A table of lattice parameter c, band gap and mean nearest-neighbour distance for crystals with the wurtzite structure

We calculated the lattice parameter c, band gap and mean nearest-neighbour distance of 11 crystals with the wurtzite structure using optB88-vdW as implemented in SIESTA. The table below collects the values.

| crystal | c (Å) | band gap (eV) | mean nearest-neighbour distance (Å) |
|---|---|---|---|
| InAs | 7.21 | 0.000 | 2.6881 |
| HgSe | 7.02 | 0.000 | 2.6722 |
| CdS | 6.85 | 1.135 | 2.5656 |
| LiBr | 6.76 | 5.022 | 2.5582 |
| ZnSe | 6.70 | 1.173 | 2.5019 |
| MgS | 6.52 | 3.429 | 2.4748 |
| GeTe | 6.36 | 0.533 | 2.8309 |
| NbN | 6.06 | 0.000 | 1.9901 |
| PbO | 5.56 | 1.697 | 2.4272 |
| SiC | 5.12 | 2.477 | 1.9076 |
| AlN | 5.04 | 4.278 | 1.9074 |

At one end of the range was GeTe, with a mean nearest-neighbour distance of 2.8309 Å. At the other was AlN, with 1.9074 Å. Crystals with a larger mean nearest-neighbour distance mostly had a larger lattice parameter c as well. A counterexample came from GeTe and CdS: with 2.8309 Å the mean nearest-neighbour distance of GeTe was larger than the 2.5656 Å of CdS, but its lattice parameter c of 6.36 Å was smaller than 6.85 Å.